The table below lists the work function, mean nearest-neighbour distance and surface energy of 12 films with (110) faces. All values were calculated with PBEsol in the unnamed plane-wave code.

```
crystal        crystal structure    film  work function (eV)  mean nearest-neighbour distance (Å)  surface energy (J/m²)
LaNiBi(110)         half-Heusler   7.0 Å               3.443                                2.715                   1.05
TaWMo2(110)              Heusler   6.7 Å               4.774                                2.682                   3.35
Ag2O3(110)                  Fdd2   4.0 Å               6.196                                1.976                   1.50
Al5CoRu4(110)             P4/mmm   8.3 Å               4.824                                2.522                   2.50
In(110)                      bcc  10.5 Å               3.848                                3.155                   0.44
CuPd(110)              CsCl type   6.3 Å               5.177                                2.546                   1.78
TiAlAg2(110)              P4/mmm   8.4 Å               4.264                                2.713                   1.41
Ga3Co2Ir(110)             P4/mmm   4.1 Å               4.862                                2.483                   1.80
RuSi(110)              CsCl type   4.1 Å               4.910                                2.457                   2.12
BeSnSb2(110)               I-42d   6.4 Å               4.729                                2.496                   0.70
GeN2(110)                   Pa-3   5.0 Å               5.062                                1.543                   2.38
GaIn(110)              CsCl type   7.5 Å               4.099                                3.033                   0.45
```

The table shows a tendency for the work function to decrease as the mean nearest-neighbour distance increases. The tendency does not hold for CuPd(110) and Ga3Co2Ir(110): CuPd(110) has the larger mean nearest-neighbour distance, 2.546 Å against 2.483 Å, but a larger work function, 5.177 eV against 4.862 eV. With mean nearest-neighbour distances of 2.715 Å and 2.682 Å, LaNiBi(110) and TaWMo2(110) are close in mean nearest-neighbour distance. In work function they are far apart, at 3.443 eV and 4.774 eV.